The table below lists the density of states near the Fermi level, mean nearest-neighbour distance and work function of 12 films that contain strontium, all calculated with PBEsol in VASP 6.6.1.

| crystal | crystal structure | film | DOS within 0.2 eV of the Fermi level (states/eV per atom) | mean nearest-neighbour distance (Å) | work function (eV) |
|---|---|---|---|---|---|
| Ba4Sr(100) | – | 11 Å, Ba at the surface | 1.36 | 4.1356 | 2.4 |
| Sr5Mg(10-10) | R32 | 4.0 Å | 1.38 | 3.8245 | 2.6 |
| Sr2Ca3(110) | – | 10 Å, Sr at the surface | 1.44 | 3.8097 | 2.6 |
| SrLaCd2(110) | – | 11 Å, La at the surface | 0.86 | 3.2903 | 3.2 |
| SrMn2P2(11-20) | P-3m1 | 5.7 Å | 0.66 | 2.3733 | 3.2 |
| Sr2GaSnP2(100) | – | 9 Å, Ga at the surface | 0.26 | 2.5625 | 3.2 |
| Sr5Zn2Si5Ge3(11-20) | – | 11 Å, Zn at the surface | 0.43 | 2.6757 | 3.4 |
| BaSr2Si3(100) | – | 7 Å, Sr at the surface | 0.75 | 2.8446 | 3.4 |
| SrNi2Ge2(100) | I4/mmm | 6.2 Å | 0.55 | 2.4625 | 3.7 |
| Sr2AgPtAs2(11-20) | P-6m2 | 6.5 Å | 0.75 | 2.6688 | 3.8 |
| SrMnCuAs2(100) | I-4m2 | 4.0 Å | 0.27 | 2.4889 | 4.1 |
| SrLaPd4As4(010) | C2/m | 4.3 Å | 0.40 | 2.5575 | 4.1 |

Crystals with a higher density of states near the Fermi level tend to have a larger mean nearest-neighbour distance as well, though this is a tendency and not a strict rule. For SrMn2P2(11-20) and Sr2GaSnP2(100) the rule breaks down. The density of states near the Fermi level is 0.66 states/eV per atom for SrMn2P2(11-20) and 0.26 states/eV per atom for Sr2GaSnP2(100), while the mean nearest-neighbour distance is 2.3733 Å for SrMn2P2(11-20) and 2.5625 Å for Sr2GaSnP2(100), so the mean nearest-neighbour distance of SrMn2P2(11-20) is smaller. Another case is Sr2Ca3(110) against Ba4Sr(100). With 1.44 states/eV per atom, Sr2Ca3(110) has a higher density of states near the Fermi level than Ba4Sr(100) with 1.36 states/eV per atom, and still the mean nearest-neighbour distance of Sr2Ca3(110), 3.8097 Å, is smaller than that of Ba4Sr(100), 4.1356 Å. No crystal in the table has a mean nearest-neighbour distance above that of Ba4Sr(100) (4.1356 Å) or below that of SrMn2P2(11-20) (2.3733 Å).